### Comparison of gallium-doped crystals by calculated change in volume per atom and distance to the site's neighbours

Calculations with MACE-MPA-0 in MACE were carried out for 15 gallium-doped crystals. The resulting change in volume per atom and distance to the site's neighbours are summarized in the table.

| crystal | crystal structure | defect | change in volume (%) | mean distance to neighbours (Å) |
|---|---|---|---|---|
| Mg2ZnCdO4 | Pm | Ga-doped, cell of 32 atoms | 0.2 | 1.89 |
| ZnAl2O4 | spinel | Ga-doped, cell of 28 atoms | −1.3 | 1.90 |
| Si2GeN4 | I-42d | Ga-doped, cell of 28 atoms | 1.5 | 1.92 |
| Mg3Zn2O5 | R-3m | Ga-doped, cell of 40 atoms | 0.7 | 2.08 |
| MgZnCdS3 | P3m1 | Ga-doped, cell of 36 atoms | −1.9 | 2.32 |
| CaHgGeSe3 | P-6 | Ga-doped, cell of 36 atoms | −0.4 | 2.33 |
| ZnCu2GeSe4 | I-42m | Ga-doped, cell of 32 atoms | −0.1 | 2.45 |
| Ge | diamond | Ga-doped, cell of 32 atoms | 0.0 | 2.46 |
| In2CdSnAs4 | I-42m | Ga-doped, cell of 32 atoms | −1.2 | 2.51 |
| AlCo | R-3m | Ga-doped, cell of 32 atoms | 1.4 | 2.64 |
| InAlSb2 | P3m1 | Ga-doped, −1% biaxial strain in the (0001) plane, cell of 36 atoms | 0.0 | 2.70 |
| AlPt3 | Cu3Au type | Ga-doped, cell of 32 atoms | 0.2 | 2.79 |
| PtRhW6 | P4/mmm | Ga-doped, cell of 32 atoms | 0.0 | 2.81 |
| NaLi6Sc | R-3m | Ga-doped, cell of 32 atoms | −1.7 | 2.89 |
| La3Sn4 | Cmcm | Ga-doped, cell of 28 atoms | −0.9 | 3.26 |

The change in volume per atom is largest for Ga-doped Si2GeN4 (1.5 %) and smallest for Ga-doped MgZnCdS3 (−1.9 %). No clear relation between change in volume per atom and distance to the site's neighbours is apparent in this table. Averaged over the 3 crystals that contain cadmium, the change in volume per atom is −1.0 %. For the other crystals, the average is −0.1 %.